For 16 elemental crystals we computed the volume per atom and density with PBEsol+D3(BJ) in GPAW, and the results are collected in the table.

| crystal | volume per atom (Å³) | density (g/cm³) |
|---|---|---|
| Pb (diamond) | 39.2 | 8.78 |
| Y (hcp) | 29.9 | 4.94 |
| Sb (Pm-3m) | 27.6 | 7.33 |
| Sn (I4_1/amd) | 25.5 | 7.72 |
| Sn (Immm) | 25.0 | 7.89 |
| In (hcp) | 24.4 | 7.80 |
| Cl (Cmce) | 23.6 | 2.49 |
| Se (P3_121) | 22.3 | 5.88 |
| Si (diamond) | 19.7 | 2.37 |
| Si (P6_3/mmc) | 19.7 | 2.37 |
| Ga (Cmcm) | 19.2 | 6.04 |
| Ga (P2_1/m) | 17.4 | 6.64 |
| Al (P6_3/mmc) | 15.6 | 2.87 |
| Pd (hcp) | 14.2 | 12.46 |
| Rh (hcp) | 13.3 | 12.80 |
| Cu (I4/mmm) | 11.0 | 9.60 |

In this table the density and the volume per atom show no clear relation to each other. Density is the mean atomic mass per atom divided by the volume per atom. Taking the mass in u and the volume in Å³, the factor 1.6605 gives the value in g/cm³.